# Results for crystals of three elements: band gaps

This table contains band gaps of 8 crystals of three elements, computed at the BLYP level with SIESTA 5.4.2. The calculations were performed on structures relaxed in advance with PBE. No calculation is involved in the mean atomic mass, which is fixed by the formula.

<table>
<tr><th>crystal</th><th>structure</th><th>band gap (eV)</th><th>mean atomic mass (u)</th></tr>
<tr><td>HfNbO4</td><td>P2_1/c</td><td>0.000</td><td>56</td></tr>
<tr><td>InAu4Ge</td><td>P-6m2</td><td>0.000</td><td>163</td></tr>
<tr><td>MnFePd6</td><td>P4/mmm</td><td>0.000</td><td>94</td></tr>
<tr><td>AlCo5Ag6</td><td>P3m1</td><td>0.000</td><td>81</td></tr>
<tr><td>Cs3Sb2Cl9</td><td>P321</td><td>2.432</td><td>69</td></tr>
<tr><td>Cs3As5O9</td><td>P31m</td><td>3.200</td><td>54</td></tr>
<tr><td>HfPb3F10</td><td>Pmmm</td><td>3.269</td><td>71</td></tr>
<tr><td>YAlO3</td><td>R-3c</td><td>5.098</td><td>33</td></tr>
</table>

Crystals with a larger band gap mostly have a lower mean atomic mass. Not all crystals follow this pattern. For HfPb3F10, the band gap is 3.269 eV and thus larger than the 0.000 eV of HfNbO4, while the mean atomic mass of HfPb3F10 (71 u) is higher than that of HfNbO4 (56 u).